Using SIESTA 5.4.2, I obtained the effective electron mass and band gap of 9 crystals that contain tantalum at the LDA level. These calculated values are listed in the table. The structures used here had been relaxed with PBEsol in advance.

```
crystal,structure,electron mass (mₑ),band gap (eV)
MgTa2O6,P-42_1m,1.2,3.008
Li2TaNbO6,R-3,0.6,2.714
RbK3Ta4O12,C2,2.8,3.480
Ba2ScTaO6,P4/mmm,0.5,2.799
K2TaNbO6,Amm2,0.4,1.830
ScTaGe2O6,Pmm2,0.6,2.510
Rb3KTa4O12,Cm,2.8,3.466
MgTa2O6,Cmmm,0.9,2.441
RbKTa2O6,C2/m,2.7,3.484
```

Crystals with a larger effective electron mass tend to have a larger band gap as well, although the trend is not strict. This does not hold for MgTa2O6 (Cmmm) and Ba2ScTaO6. Although MgTa2O6 (Cmmm) has the larger effective electron mass (0.9 mₑ against 0.5 mₑ), its band gap (2.441 eV) is smaller than that of Ba2ScTaO6 (2.799 eV). The mean effective electron mass is 2.8 mₑ among the 3 crystals that contain rubidium and 0.7 mₑ among those that do not.